This table holds formation energy, transverse speed of sound, Young's modulus and elastic constant C11 of 16 crystals of space group I4/m, all worked out by calculation in the unnamed code with PBEsol.

```
crystal    formation energy (eV/atom)  transverse speed of sound (km/s)  Young's modulus (GPa)  C11 (GPa)
Sn4S5                         −0.4295                               2.1                  56.84         94
Zr5Se4                        −1.2260                               2.4                 102.86        120
Ag4TeSe5                      −0.0545                               1.8                  68.18        129
Ba4CaO5                       −2.6364                               2.6                 100.85        134
Ba4PbO5                       −2.2951                               2.3                  98.35        139
Hf5Se4                        −1.0245                               2.2                 133.14        141
TaAg4                          0.3244                               1.8                 110.15        188
BaPt4Si4                      −0.8710                               2.2                 135.40        190
ThIn4C4                        0.7199                               2.5                 143.69        205
Sr2CuTeO6                     −1.8716                               2.8                 130.42        237
Au4W                           0.3710                               1.4                 109.01        249
Cu4W                           0.3688                               1.8                 108.02        263
Pd4W                          −0.1333                               2.6                 253.73        346
Ni4W                          −0.1338                               3.0                 288.41        376
Pt4W                          −0.2926                               2.4                 331.70        451
HfTi4N4                       −1.7717                               4.5                 367.49        478
```

Of the crystals listed, HfTi4N4 has the highest elastic constant C11 (478 GPa). The lowest belongs to Sn4S5 (94 GPa). The Young's modulus and the elastic constant C11 broadly rise together in this table.

Hf5Se4 goes against this. Its Young's modulus is higher than that of Cu4W (133.14 GPa against 108.02 GPa), yet its elastic constant C11 is lower (141 GPa against 263 GPa). Along Ni4W 376 GPa, Pd4W 346 GPa, Pt4W 451 GPa only one element changes, moving down its group. The elastic constant C11 does not follow a single direction.